# Table of volume per atom, band gap and formation energy for a set of crystals that contain lead

The following table gives calculated values for 8 crystals that contain lead. The volume per atom, band gap and formation energy were computed with revPBE, and all runs were performed with SIESTA 5.4.2.

<table>
<tr><th>crystal</th><th>volume per atom (Å³)</th><th>band gap (eV)</th><th>formation energy (eV/atom)</th></tr>
<tr><td>Ge3Pb3C2 (R3m)</td><td>23.2</td><td>0.00</td><td>0.62</td></tr>
<tr><td>NiPb2 (Pnnm)</td><td>24.9</td><td>0.00</td><td>0.21</td></tr>
<tr><td>PbS (P6_3mc)</td><td>29.3</td><td>0.67</td><td>-0.54</td></tr>
<tr><td>Ti2SnPb3O9 (P4/mmm)</td><td>13.3</td><td>1.81</td><td>-1.93</td></tr>
<tr><td>Zr2SnPbO6 (P4/mmm)</td><td>14.8</td><td>2.10</td><td>-2.39</td></tr>
<tr><td>HfTi2Pb3O9 (Cmmm)</td><td>13.4</td><td>2.15</td><td>-2.30</td></tr>
<tr><td>Ti2SnPb3O9 (Cmmm)</td><td>13.4</td><td>2.38</td><td>-1.87</td></tr>
<tr><td>BaTi3Pb2O9 (P3m1)</td><td>13.5</td><td>2.70</td><td>-2.50</td></tr>
</table>

The values of formation energy are bounded by those of Ge3Pb3C2 and BaTi3Pb2O9, at 0.62 eV/atom and -2.50 eV/atom respectively. Where the formation energy is higher, the band gap is usually smaller.

This does not hold for Ti2SnPb3O9 (Cmmm) and Zr2SnPbO6. The formation energy is -1.87 eV/atom for Ti2SnPb3O9 (Cmmm) and -2.39 eV/atom for Zr2SnPbO6, while the band gap is 2.38 eV and 2.10 eV, so the band gap of Ti2SnPb3O9 (Cmmm) is larger. The 5 crystals that contain oxygen have a mean formation energy of -2.20 eV/atom, compared with 0.10 eV/atom for the others. revPBE usually gives volumes slightly larger than measured, and consequently densities that are slightly too low.